Calculated values of lattice parameter a and band gap for crystals of space group P4_2/mnm

The following table gives the lattice parameter a and band gap for 6 crystals of space group P4_2/mnm. These values come from WC calculations carried out in Quantum ESPRESSO 7.5. The column of mean atomic mass is determined by the formula, not by the calculations.

| crystal | a (Å) | mean atomic mass (u) | band gap (eV) |
|---|---|---|---|
| WO2 | 4.9728 | 72 | 0.000 |
| ZrO2 | 4.8578 | 41 | 3.574 |
| HfO2 | 4.8305 | 70 | 3.952 |
| In2MoO6 | 4.8138 | 47 | 0.904 |
| Ga2MoO6 | 4.5934 | 37 | 0.589 |
| Al2MoO6 | 4.4985 | 27 | 0.824 |

Values of the band gap lie between 0.000 eV, for WO2, and 3.952 eV, for HfO2. No systematic trend connects the band gap with the lattice parameter a in the table.

Along the series Al2MoO6 0.824 eV, Ga2MoO6 0.589 eV, In2MoO6 0.904 eV, the band gap changes direction as the element moves down its group. Averaged over the 3 crystals that contain molybdenum, the band gap is 0.772 eV, against 2.509 eV for the other crystals.